**Table of volume per atom and minimum direct gap for crystals of space group Fm-3m**

This table collects our BLYP results for the volume per atom and minimum direct gap of 6 crystals of space group Fm-3m. We run all calculations in SIESTA 5.4.2.

```
crystal    volume per atom (Å³)  minimum direct gap (eV)
K2SiF6                     15.0                    7.282
Cs3ScCl6                   38.6                    3.971
Rb3ScCl6                   35.3                    3.930
K3ScCl6                    32.7                    3.875
Ba2ScNbO6                  14.8                    2.559
Ba2ZrTiO6                  14.5                    2.220
```

The volume per atom is largest for Cs3ScCl6, at 38.6 Å³, and smallest for Ba2ZrTiO6, at 14.5 Å³. As a tendency, the table pairs a larger volume per atom with a larger minimum direct gap. The tendency does not hold for Rb3ScCl6 and K2SiF6. Although Rb3ScCl6 has the larger volume per atom of the two, 35.3 Å³ against 15.0 Å³, its minimum direct gap of 3.930 eV is smaller than the 7.282 eV of K2SiF6.